# The change in volume per atom and distance to the site's neighbours of point defects in crystals that contain sulfur

Using VASP at the PBE level, the change in volume per atom and distance to the site's neighbours were worked out for 9 point defects in crystals that contain sulfur, as the table shows.

| crystal | crystal structure | defect | change in volume (%) | mean distance to neighbours (Å) |
|---|---|---|---|---|
| HfTiSn2S8 | C2/m | Br-doped, cell of 24 atoms | 2.6 | 2.8783 |
| Mg3Zn2CdS6 | P3m1 | 5.56% I | 4.0 | 2.8766 |
| ZnCd2SeS2 | P3m1 | Au-doped, cell of 24 atoms | 0.6 | 2.5583 |
| Cd2SeS | R3m | P-doped, cell of 28 atoms | -0.9 | 2.5217 |
| Hg6TeSe2S3 | P3m1 | 8.33% P | -0.3 | 2.4906 |
| Zn4CdTeS4 | R3m | 8.33% Ga | 1.7 | 2.4627 |
| AlAgS2 | I-42d | Ge-doped, cell of 32 atoms | 1.4 | 2.4297 |
| CuInS2 | I-42d | Zn-doped, cell of 32 atoms | -1.8 | 2.3811 |
| CdZnS2 | P3m1 | 25% N | -10.2 | 2.2240 |

The largest distance to the site's neighbours belonged to Br-doped HfTiSn2S8 (2.8783 Å), the smallest to CdZnS2 with 25% N (2.2240 Å). Crystals with a larger distance to the site's neighbours mostly had a larger change in volume per atom as well. Not every pair followed this tendency. P-doped Cd2SeS had the larger distance to the site's neighbours (2.5217 Å against 2.4297 Å for Ge-doped AlAgS2), yet its change in volume per atom was smaller: -0.9 % against 1.4 %.